How crystals of three elements compare in maximum zone-centre phonon frequency without LO shift, elastic constant C44 and elastic constant C13

Here we compare 13 crystals of three elements by their maximum zone-centre phonon frequency without LO shift, elastic constant C44 and elastic constant C13. Every value comes from a PBEsol calculation in the unnamed code.

```
crystal,"max. phonon at Γ, no LO shift (cm⁻¹)",C44 (GPa),C13 (GPa)
AlInIr6 (P4/mmm),283.55,148,252
Ti3CN2 (P-3m1),664.69,223,166
NbNi2Si2 (I4/mmm),551.74,91,164
MgCdO2 (P4/nmm),552.45,66,103
TiVAs (P4/nmm),319.64,68,90
Ti3MoGe2 (P-3m1),306.21,37,87
Ti3MoSi2 (P-3m1),392.66,50,86
ScGa3C3 (P6_3/mmc),694.11,114,65
ScIn3C3 (P6_3/mmc),641.01,72,59
ScTl3C3 (P6_3/mmc),532.60,40,51
Li2HfF6 (P-31m),580.11,46,43
GaIn6P7 (R3),346.74,30,39
In6BSb7 (R3),481.72,20,28
```

AlInIr6 has the highest elastic constant C13 in the table, 252 GPa, while In6BSb7 has the lowest, 28 GPa. Where the elastic constant C13 is higher, the elastic constant C44 tends to be higher too. The trend does not hold for MgCdO2 and ScGa3C3. The elastic constant C13 of MgCdO2 (103 GPa) exceeds that of ScGa3C3 (65 GPa), while the elastic constant C44 of MgCdO2 (66 GPa) is lower than the 114 GPa of ScGa3C3.